Using PBE+U in SIESTA, the net spin moment per atom and band gap were calculated for 8 crystals that contain fluorine, and these values make up the table below. The geometries were not relaxed as part of these calculations, but had been relaxed beforehand with PBE. While the other values come from the calculations, the mean atomic mass is fixed by the formula of each crystal.

| crystal | structure | mean atomic mass (u) | net moment per atom (μB) | band gap (eV) |
|---|---|---|---|---|
| LiMn2N2F2 | Cm | 26.12 | 1.0 | 0.677 |
| LiCoF4 | P2_1/c | 23.64 | 0.7 | 1.856 |
| K2FeAgF6 | Fm-3m | 35.59 | 0.5 | 1.835 |
| ZnCdCu2F8 | I422 | 38.07 | 0.2 | 2.880 |
| ZnCdCu2F8 | Cmme | 38.07 | 0.2 | 2.758 |
| ZnCdCu2F8 | Cccm | 38.07 | 0.2 | 2.741 |
| K2NiF4 | I4/mmm | 30.41 | 0.0 | 5.333 |
| KNiF3 | cubic perovskite | 30.96 | 0.0 | 4.539 |

In most cases, the crystals with a larger band gap are the ones whose net spin moment per atom is smaller, so the two properties tend to change in opposite directions. An example that breaks the trend is LiCoF4, whose band gap of 1.856 eV is larger than the 1.835 eV of K2FeAgF6, but whose net spin moment per atom of 0.7 μB is larger than the 0.5 μB of K2FeAgF6.